Computed values of band gap and formation energy for crystals that contain germanium

The following table holds calculated band gap and formation energy for 8 crystals that contain germanium. The calculations used optB88-vdW and were run in SIESTA.

```
crystal      structure  band gap (eV)  formation energy (eV/atom)
Ge2BiSb3Se8       C222          0.000                      -0.194
Si4GeC3           P3m1          0.000                       0.034
Ti3Ni3SiGe2        P-6          0.000                      -0.655
Ti3Co3SiGe2        P-6          0.000                      -0.617
Si3Ge             Fmm2          0.164                       0.130
Zn2GeO4           Cmmm          0.735                      -1.618
GeSnO2          Cmc2_1          1.527                      -1.287
Ti3GeO8             Cm          2.651                      -2.928
```

The 3 crystals that contain oxygen have a mean band gap of 1.638 eV, the others one of 0.033 eV. A larger band gap is, for the most part, accompanied by a lower formation energy. Si3Ge and Ti3Ni3SiGe2 go against this tendency: Si3Ge has the larger band gap of the two (0.164 eV against 0.000 eV), yet its formation energy, 0.130 eV/atom, is higher than that of Ti3Ni3SiGe2, -0.655 eV/atom.